# Results for crystals that contain germanium: formation energy and minimum direct gap

Using VASP at the PBEsol level, we calculated the formation energy and minimum direct gap of 12 crystals that contain germanium. The values are listed below. No calculation was needed for the mean atomic mass, which is obtained from the formula.

<table>
<tr><th>crystal</th><th>mean atomic mass (u)</th><th>formation energy (eV/atom)</th><th>minimum direct gap (eV)</th></tr>
<tr><td>Zn2GeO3 (P3m1)</td><td>41.90</td><td>−1.201</td><td>0.9</td></tr>
<tr><td>Ge2Bi2S5 (Cm)</td><td>80.39</td><td>−0.295</td><td>0.5</td></tr>
<tr><td>CsGeI2Br (Pmmm)</td><td>107.85</td><td>−1.048</td><td>1.7</td></tr>
<tr><td>HfTiGe2O8 (Pmm2)</td><td>41.63</td><td>−2.397</td><td>2.2</td></tr>
<tr><td>Si3Ge2C3 (Fmm2)</td><td>33.19</td><td>0.286</td><td>0.5</td></tr>
<tr><td>Rb2Ag2SiGeO6 (C2)</td><td>48.62</td><td>−1.582</td><td>1.5</td></tr>
<tr><td>SiGe5P8 (Cc)</td><td>45.64</td><td>0.119</td><td>0.2</td></tr>
<tr><td>Si5Ge6Sn (Cm)</td><td>57.91</td><td>0.038</td><td>0.4</td></tr>
<tr><td>Si3GeO8 (P321)</td><td>23.74</td><td>−2.570</td><td>4.8</td></tr>
<tr><td>SiGe9 (Imm2)</td><td>68.18</td><td>0.004</td><td>0.2</td></tr>
<tr><td>Si3GeSn (Cm)</td><td>55.12</td><td>0.082</td><td>0.5</td></tr>
<tr><td>ZnGe2O5 (Cmcm)</td><td>36.33</td><td>−1.638</td><td>1.7</td></tr>
</table>

Si3Ge2C3 has the highest formation energy in the table, at 0.286 eV/atom, whereas the lowest formation energy belongs to Si3GeO8, at −2.570 eV/atom. As the formation energy becomes higher, the minimum direct gap mostly becomes smaller, with some exceptions. The trend does not hold everywhere. Compare Si3Ge2C3 and SiGe9, with a formation energy of 0.286 eV/atom and 0.004 eV/atom respectively. Although Si3Ge2C3 has the higher formation energy, its minimum direct gap of 0.5 eV is larger than the 0.2 eV found for SiGe9. The 5 crystals that contain oxygen have a mean formation energy of −1.878 eV/atom, compared with −0.116 eV/atom for the others.